The elastic constant C13, elastic constant C44 and elastic constant C33 of crystals of three elements

This table collects calculated elastic constant C13, elastic constant C44 and elastic constant C33 for 8 crystals of three elements. The calculations were carried out in CP2K 2026.2 with PBE.

| crystal | structure | C13 (GPa) | C44 (GPa) | C33 (GPa) |
|---|---|---|---|---|
| MgGeN2 | R3m | 54 | 53.82 | 275 |
| GeSn2C | P-4m2 | 45 | 49.03 | 105 |
| Ga2AsP | P3m1 | 29 | 35.78 | 148 |
| ZnGeN2 | R-3m | 71 | 29.49 | 377 |
| Al2SbAs | P3m1 | 26 | 27.18 | 122 |
| GaInAs2 | P3m1 | 26 | 24.77 | 112 |
| CdPtPb | P4/nmm | 57 | 11.64 | 98 |
| CdHg2Te3 | P3m1 | 22 | 10.73 | 57 |

MgGeN2 comes out with the highest elastic constant C44 in the table, 53.82 GPa, whilst CdHg2Te3 has the lowest elastic constant C44, 10.73 GPa. In most cases a higher elastic constant C33 goes with a higher elastic constant C44. ZnGeN2 and GeSn2C are a case where the tendency fails, since ZnGeN2 has the higher elastic constant C33 (377 GPa compared with 105 GPa) but an elastic constant C44 that is lower (29.49 GPa compared with 49.03 GPa). If the table is split into the 3 crystals that contain germanium and the remainder, the mean elastic constant C44 is 44.11 GPa for the first group and 22.02 GPa for the second.